**Calculated maximum atomic spin moments of crystals of space group P-3m1**

Listed below are 12 crystals of space group P-3m1 with their maximum atomic spin moments, as computed with PBEsol in SIESTA 5.4.2. Structural relaxation preceded these calculations and was performed with PBE. The mean atomic mass is not a result of the calculations. It follows from the chemical formula.

```json
[
  {"crystal": "Ba2TiVS6", "max. spin moment of an atom (μB)": 0.28, "mean atomic mass (u)": 56.58},
  {"crystal": "LaTiAl2O6", "max. spin moment of an atom (μB)": 0.92, "mean atomic mass (u)": 33.67},
  {"crystal": "CoRu", "max. spin moment of an atom (μB)": 1.48, "mean atomic mass (u)": 80.00},
  {"crystal": "AlCo3", "max. spin moment of an atom (μB)": 1.66, "mean atomic mass (u)": 50.95},
  {"crystal": "CoRh", "max. spin moment of an atom (μB)": 1.76, "mean atomic mass (u)": 80.92},
  {"crystal": "CoPd", "max. spin moment of an atom (μB)": 1.86, "mean atomic mass (u)": 82.68},
  {"crystal": "NbMnP2", "max. spin moment of an atom (μB)": 2.12, "mean atomic mass (u)": 52.45},
  {"crystal": "Fe5Ni", "max. spin moment of an atom (μB)": 2.58, "mean atomic mass (u)": 56.32},
  {"crystal": "Fe3Co2Ni", "max. spin moment of an atom (μB)": 2.78, "mean atomic mass (u)": 57.35},
  {"crystal": "Na2CrCoO4", "max. spin moment of an atom (μB)": 2.83, "mean atomic mass (u)": 27.61},
  {"crystal": "NbMnSb2", "max. spin moment of an atom (μB)": 3.46, "mean atomic mass (u)": 97.84},
  {"crystal": "Mn3Ga2InNi6", "max. spin moment of an atom (μB)": 3.55, "mean atomic mass (u)": 64.27}
]
```

Of the crystals listed, Mn3Ga2InNi6 has the largest maximum atomic spin moment (3.55 μB) and Ba2TiVS6 the smallest (0.28 μB). No clear relation between the mean atomic mass and the maximum atomic spin moment is apparent in the table. The mean atomic mass of Ba2TiVS6 (56.58 u) is close to that of Fe3Co2Ni (57.35 u). Their maximum atomic spin moment, however, differs clearly, at 0.28 μB and 2.78 μB. The 3 crystals that contain manganese have a mean maximum atomic spin moment of 3.04 μB, the others a mean of 1.79 μB.